For 13 hydrogen-doped crystals I computed the substitution energy and maximum gap near the Fermi level with PBEsol in VASP, and the results are collected in the table below.

```
crystal     crystal structure                                                            defect  substitution energy (eV)  max. gap near the Fermi level (eV)
LiF                  wurtzite                                         H-doped, cell of 36 atoms                      5.20                               5.795
SrSiO3                    P-1                                         H-doped, cell of 30 atoms                      6.72                               4.527
ZrO2                   P2_1/c                                         H-doped, cell of 24 atoms                      5.47                               3.649
LaAlO3                   R-3c                                         H-doped, cell of 40 atoms                      6.26                               3.634
Mg3ZnO4                  R-3m                                         H-doped, cell of 32 atoms                      6.22                               3.505
Y2Si2O7                P2_1/m                                         H-doped, cell of 44 atoms                      6.56                               3.362
Ta3NbO10                 Amm2                                         H-doped, cell of 28 atoms                      4.75                               2.817
Si3Bi2O9               P6_3/m                                         H-doped, cell of 28 atoms                      6.44                               2.743
GeO2                     Pbcn                                         H-doped, cell of 24 atoms                      4.44                               2.155
Ba3ZrSn2O9             P4/mmm                                         H-doped, cell of 30 atoms                      4.05                               1.846
VPbO3                    P4mm                                         H-doped, cell of 30 atoms                      3.79                               1.295
K2NiO2                 I4/mmm  H-doped, −1% biaxial strain in the (001) plane, cell of 25 atoms                      3.18                               0.389
WMoO6                    P4mm                                         H-doped, cell of 32 atoms                      2.79                               0.281
```

The substitution energy spans from 2.79 eV for H-doped WMoO6 up to 6.72 eV for H-doped SrSiO3. As a rough rule in this table, the maximum gap near the Fermi level is larger for crystals whose substitution energy is higher, although not every pair follows it. This does not hold for H-doped Y2Si2O7 and H-doped LiF: the substitution energy of H-doped Y2Si2O7 is higher (6.56 eV compared with 5.20 eV), but its maximum gap near the Fermi level is smaller, 3.362 eV against 5.795 eV. The same happens with H-doped Si3Bi2O9 and H-doped ZrO2, where H-doped Si3Bi2O9 has a higher substitution energy of 6.44 eV against 5.47 eV for H-doped ZrO2 and still ends up with a smaller maximum gap near the Fermi level, 2.743 eV as opposed to 3.649 eV. The 3 crystals that contain silicon have a mean substitution energy of 6.57 eV, against 4.62 eV for the rest. The defect energies are for neutral defects, with atoms exchanged with the pure elements.